## Volume per atom and minimum direct gap for a set of crystals that contain cadmium

For this exercise I calculated the volume per atom and minimum direct gap of 12 crystals that contain cadmium with PBEsol+D3(BJ), running GPAW 26.7.0, and collected the results in the table below. I did not calculate the mean atomic mass. It comes directly from the chemical formula.

```
crystal                    volume per atom (Å³)  mean atomic mass (u)  minimum direct gap (eV)
Li2CdGeO4 (C2/m)                            9.9                  32.9                      2.2
NaCdF3 (cubic perovskite)                  16.2                  38.5                      4.6
ZnCdSeS (Pmm2)                             22.7                  72.2                      1.0
CdHgS2 (P-4m2)                             24.4                  94.3                      0.3
CdHgS2 (R3m)                               24.4                  94.3                      0.2
ZnCd3Se4 (P-43m)                           25.7                  89.8                      0.7
ZnCd3TeSe3 (P3m1)                          27.1                  95.9                      0.6
MgCd3TeSe3 (P3m1)                          28.2                  90.8                      0.7
Cd3SnTeSe3 (P3m1)                          30.3                 102.6                      0.6
Cd3Te2Se (P3m1)                            30.7                 111.9                      0.3
ZnCdHgTe3 (P3m1)                           30.8                 126.9                      0.2
ZnCd3Te4 (P-43m)                           31.1                 114.1                      0.9
```

As a rule, where the mean atomic mass is higher, the volume per atom is larger too. Among the exceptions I count CdHgS2 (P-4m2) and ZnCd3Se4. Here the crystal with the higher mean atomic mass, CdHgS2 (P-4m2) (94.3 u against 89.8 u), has the smaller volume per atom (24.4 Å³ against 25.7 Å³).

The largest volume per atom in the table belongs to ZnCd3Te4 (31.1 Å³), the smallest to Li2CdGeO4 (9.9 Å³). If I take only the 6 crystals that contain tellurium, the mean volume per atom is 29.7 Å³. Without them it is 20.6 Å³.